Crystals of space group R-3m: transverse speed of sound, elastic constant C44 and elastic constant C11

The table lists 14 crystals of space group R-3m. For each, it gives the transverse speed of sound, elastic constant C44 and elastic constant C11. All values were calculated with MACE-MPA-0 in MACE.

```
crystal      transverse speed of sound (km/s)  C44 (GPa)  C11 (GPa)
NaLi3Nb4N8                              4.136       48.5     376.98
Zr2Hf2SnO10                             3.407      166.8     370.47
Ti2CO                                   4.814      100.7     391.28
Zr2V3Ni                                 2.286       38.3     171.02
AgW3                                    2.021       51.5     376.26
In4C3                                   1.758       19.4     121.71
Mg2ScAl3O8                              5.040       76.4     302.71
SrPbSe2                                 2.006       32.9      71.44
TaNb3C2N2                               3.458      170.0     498.09
TiAl3Co3W                               2.968       55.4     277.87
MnCdTe2                                 1.686       18.9      70.09
YInN2                                   3.211       61.4     270.96
TaCrC2                                  3.747      161.6     465.63
YSc2In2N5                               3.876       82.3     335.64
```

The elastic constant C11 and the transverse speed of sound tend to rise together. A higher elastic constant C11 usually comes with a higher transverse speed of sound. Some crystals may not follow. TaNb3C2N2 and Mg2ScAl3O8 break this trend. TaNb3C2N2 has the higher elastic constant C11 of the two, 498.09 GPa against 302.71 GPa. Yet its transverse speed of sound is lower: 3.458 km/s against 5.040 km/s. The top value of the transverse speed of sound belongs to Mg2ScAl3O8: 5.040 km/s. The bottom value belongs to MnCdTe2: 1.686 km/s. A similar elastic constant C11 does not mean a similar transverse speed of sound. Zr2Hf2SnO10 has 370.47 GPa and AgW3 has 376.26 GPa. Yet their transverse speed of sound values are 3.407 km/s and 2.021 km/s.